The values in the table below are the mean nearest-neighbour distance and band gap of 15 crystals that contain chlorine, calculated with LDA using VASP. The column with the mean atomic mass needs no calculation, as it is fixed by the formula.

| crystal | mean nearest-neighbour distance (Å) | band gap (eV) | mean atomic mass (u) |
|---|---|---|---|
| AgCl (rock salt) | 2.679 | 0.64 | 72 |
| CsPbCl3 (cubic perovskite) | 2.995 | 1.52 | 89 |
| ZnCdAsCl (P3m1) | 2.477 | 0.00 | 72 |
| Li2Cl3 (R-3c) | 2.363 | 0.00 | 24 |
| AlCdS2Cl (P2/m) | 2.417 | 1.23 | 48 |
| K2MoCl6 (Fm-3m) | 2.567 | 0.00 | 43 |
| Na2AlAuCl6 (P4/mmm) | 2.494 | 0.00 | 48 |
| CsLiPb2Cl6 (P4/mmm) | 2.973 | 1.56 | 77 |
| Li2ICl (R-3m) | 2.661 | 3.15 | 44 |
| PrClO (P4/nmm) | 2.535 | 0.00 | 64 |
| Cr2Cu6BrClO8 (P4mm) | 1.897 | 0.00 | 40 |
| WSbCl (P-6m2) | 2.653 | 0.00 | 114 |
| CsRbIn2BrCl5 (Imm2) | 2.763 | 0.74 | 71 |
| Ag2Cl (CdI2 type) | 2.687 | 0.00 | 84 |
| LiCl (I4/mmm) | 2.404 | 5.55 | 21 |

The mean nearest-neighbour distance follows the mean atomic mass fairly well, in the sense that crystals whose mean atomic mass is higher mostly have a larger mean nearest-neighbour distance too. An example that does not follow the pattern is ZnCdAsCl, whose mean atomic mass of 72 u exceeds the 44 u of Li2ICl, while the mean nearest-neighbour distance of ZnCdAsCl (2.477 Å) is smaller than that of Li2ICl (2.661 Å).

I also found WSbCl and CsRbIn2BrCl5 running the other way. The mean atomic mass of WSbCl is higher than that of CsRbIn2BrCl5, 114 u versus 71 u, and yet the mean nearest-neighbour distance of WSbCl is smaller, at 2.653 Å versus 2.763 Å. No crystal in the table has a mean nearest-neighbour distance above that of CsPbCl3, which is 2.995 Å, or below that of Cr2Cu6BrClO8, which is 1.897 Å.